The gap between filled and empty levels and maximum atomic spin moment given below for 9 point defects in crystals that contain iodine were obtained from HSE06 calculations performed with VASP. Prior to these calculations, the geometries were optimised with PBEsol.

| crystal | crystal structure | defect | gap between filled and empty levels (eV) | max. spin moment of an atom (μB) |
|---|---|---|---|---|
| Cs2SnI3Cl3 | R3m | Cs vacancy (site 1 of 2), cell of 35 atoms | 0.11 | 0.071 |
| AsI3 | – | Cd-doped, sheet, cell of 32 atoms | 0.14 | 0.036 |
| Rb2PtI6 | Fm-3m | I vacancy, cell of 35 atoms | 0.56 | 0.370 |
| PbI2 | – | Tl-doped, sheet, cell of 36 atoms | 0.65 | 0.264 |
| Na3Ca2LiI2N2 | Fmmm | Sb-doped, cell of 30 atoms | 1.18 | 0.216 |
| CdI2 | – | 7.14% S, sheet | 1.19 | 0.469 |
| MgI2 | – | Mg-on-I antisite, sheet, cell of 36 atoms | 1.35 | 0.089 |
| Cs2Mg2I3Br3 | Pm | 11.1% Te | 1.49 | 0.420 |
| Cs2IBr | P4/mmm | Se-doped, cell of 32 atoms | 1.58 | 0.512 |

On the whole, the gap between filled and empty levels tends to be larger where the maximum atomic spin moment is larger. The I vacancy in Rb2PtI6 and the Mg-on-I antisite in MgI2 provide a counterexample. The maximum atomic spin moment of the I vacancy in Rb2PtI6 is larger (0.370 μB against 0.089 μB), but the gap between filled and empty levels of the I vacancy in Rb2PtI6 is smaller (0.56 eV against 1.35 eV). The gap between filled and empty levels ranges from 0.11 eV for the Cs vacancy in Cs2SnI3Cl3 to 1.58 eV for Se-doped Cs2IBr.